## Point defects in crystals that contain niobium: change in volume per atom and distance to the site's neighbours

The table lists change in volume per atom and distance to the site's neighbours for 17 point defects in crystals that contain niobium. All values are calculated with PET-OMat-S in UPET 0.3.1.

| crystal | crystal structure | defect | change in volume (%) | mean distance to neighbours (Å) |
|---|---|---|---|---|
| YNbO4 | P2/c | Zr-doped, cell of 24 atoms | -2.889 | 2.2516 |
| TaNbAl6 | Cmmm | Ge-doped, cell of 32 atoms | -0.024 | 2.8501 |
| TaNbC2 | P-6m2 | 6.25% P, +1.5% biaxial strain in the (0001) plane | 1.447 | 2.4317 |
| TiNb7N8 | Pmm2 | 14.3% Ta | -0.215 | 2.2086 |
| NbAu2 | P6/mmm | Zr-doped, cell of 27 atoms | 0.832 | 3.0236 |
| ScNbO4 | P2/c | La-doped, cell of 24 atoms | 4.522 | 2.3902 |
| HfNbC2 | Pmmm | Zr-doped, +0.8% biaxial strain in the (100) plane, cell of 32 atoms | 0.137 | 2.3054 |
| TiTaNb2C2 | P3m1 | 16.7% W | -0.373 | 2.1216 |
| Nb3Au2 | I4/mmm | V-doped, cell of 25 atoms | -0.964 | 3.0199 |
| TiNbAl2Ru4 | P4/mmm | Zn-doped, cell of 32 atoms | 0.065 | 2.6683 |
| Nb2O5 | C2/c | Cu-doped, cell of 42 atoms | -0.651 | 2.0133 |
| ZrTa2Nb3N6 | Amm2 | 16.7% O | 0.860 | 2.2954 |
| TaNbSe8 | P422 | 6.25% S | -1.048 | 2.5494 |
| NbC | rock salt | 6.25% Si | 3.212 | 2.4501 |
| NbVO5 | Cm | Sn-doped, cell of 28 atoms | -0.966 | 2.0679 |
| Ti5NbN6 | P-3m1 | 4.17% C | 0.332 | 2.1198 |
| Nb3Al | Pm-3n | Zn-doped, cell of 32 atoms | -0.193 | 2.9187 |

Here, knowing distance to the site's neighbours says little about change in volume per atom. Of all entries, Zr-doped NbAu2 has the largest distance to the site's neighbours and Cu-doped Nb2O5 the smallest distance to the site's neighbours, with 3.0236 Å and 2.0133 Å. Mean distance to the site's neighbours: 2.8124 Å for the 3 crystals that contain aluminium, 2.3749 Å for the rest.